Below are band gap, volume per atom and density for 8 crystals of three elements. The values come from vdW-DF-cx+U calculations run in VASP. Mean atomic masses come from the formulas, not from the calculations.

\begin{tabular}{lrrrrr}
\hline
crystal & structure & band gap (eV) & mean atomic mass (u) & volume per atom (Å³) & density (g/cm³) \\
\hline
KLuTe2 & R-3m & 1.21 & 117.3 & 33.5 & 5.812 \\
ZnCdTe2 & R3m & 0.84 & 108.2 & 31.1 & 5.779 \\
ZrW2O8 & P-3m1 & 3.42 & 53.4 & 16.2 & 5.457 \\
ZnCdO2 & R3m & 0.22 & 52.4 & 13.3 & 6.530 \\
ZrMo2O8 & P-3m1 & 3.34 & 37.4 & 16.3 & 3.810 \\
MgZnO2 & Cmmm & 2.42 & 30.4 & 12.1 & 4.163 \\
CaCO3 & R-3c & 5.07 & 20.0 & 12.3 & 2.707 \\
MgCO3 & R-3c & 5.03 & 16.9 & 9.3 & 2.995 \\
\hline
\end{tabular}

As a rule, where the mean atomic mass is higher, the volume per atom is larger too. Against the trend, ZrW2O8 has a higher mean atomic mass than ZrMo2O8, 53.4 u against 37.4 u, and a volume per atom that is smaller, 16.2 Å³ against 16.3 Å³. KLuTe2 has the largest volume per atom in the table, 33.5 Å³. MgCO3 has the smallest, 9.3 Å³.